## Density of states near the Fermi level and work function across films that contain zirconium

Here we give calculated density of states near the Fermi level and work function for 14 films that contain zirconium. All values come from PBE runs in SIESTA 5.4.2. All crystal structures used here come from an earlier relaxation with PBEsol.

<table>
<tr><th>crystal</th><th>crystal structure</th><th>film</th><th>DOS within 0.2 eV of the Fermi level (states/eV per atom)</th><th>work function (eV)</th></tr>
<tr><td>BaLu2Zr(11-20)</td><td>P-6m2</td><td>3.5 Å</td><td>1.62</td><td>1.614</td></tr>
<tr><td>Zr2Ni(101)</td><td>I4/mcm</td><td>10.0 Å</td><td>1.14</td><td>2.912</td></tr>
<tr><td>ZrTaN(100)</td><td>P4/nmm</td><td>4.6 Å</td><td>0.87</td><td>3.548</td></tr>
<tr><td>ZrHf3CN(010)</td><td>Amm2</td><td>7.5 Å</td><td>0.83</td><td>2.789</td></tr>
<tr><td>ZrNi(001)</td><td>Cmcm</td><td>10.1 Å</td><td>0.82</td><td>3.470</td></tr>
<tr><td>Zr2Si(101)</td><td>I4/mcm</td><td>10.3 Å</td><td>0.76</td><td>2.873</td></tr>
<tr><td>ZrTiSi2(100)</td><td>Pmn2_1</td><td>7.4 Å</td><td>0.59</td><td>3.459</td></tr>
<tr><td>CsZr2As2(100)</td><td>I4/mmm</td><td>9.1 Å</td><td>0.58</td><td>2.882</td></tr>
<tr><td>Zr2TiN3(10-10)</td><td>P-3m1</td><td>5.5 Å</td><td>0.57</td><td>2.988</td></tr>
<tr><td>ZrNbN2(11-20)</td><td>P-6m2</td><td>9.1 Å</td><td>0.55</td><td>3.219</td></tr>
<tr><td>ZrTiSi3Ge(100)</td><td>C2</td><td>8.7 Å</td><td>0.46</td><td>3.754</td></tr>
<tr><td>ZrTi3N4(110)</td><td>P4/mmm</td><td>10.8 Å</td><td>0.41</td><td>2.474</td></tr>
<tr><td>ZrHfTi2N4(100)</td><td>I4/mmm</td><td>11.0 Å</td><td>0.39</td><td>2.253</td></tr>
<tr><td>ZrP2(010)</td><td>Pnma</td><td>7.0 Å</td><td>0.30</td><td>4.198</td></tr>
</table>

In this set, the density of states near the Fermi level is highest for BaLu2Zr(11-20) (1.62 states/eV per atom) and lowest for ZrP2(010) (0.30 states/eV per atom). Comparing density of states near the Fermi level with work function across the table reveals no clear pattern. For the 5 crystals that contain titanium, the mean density of states near the Fermi level is 0.48 states/eV per atom, compared with 0.83 states/eV per atom for all other entries.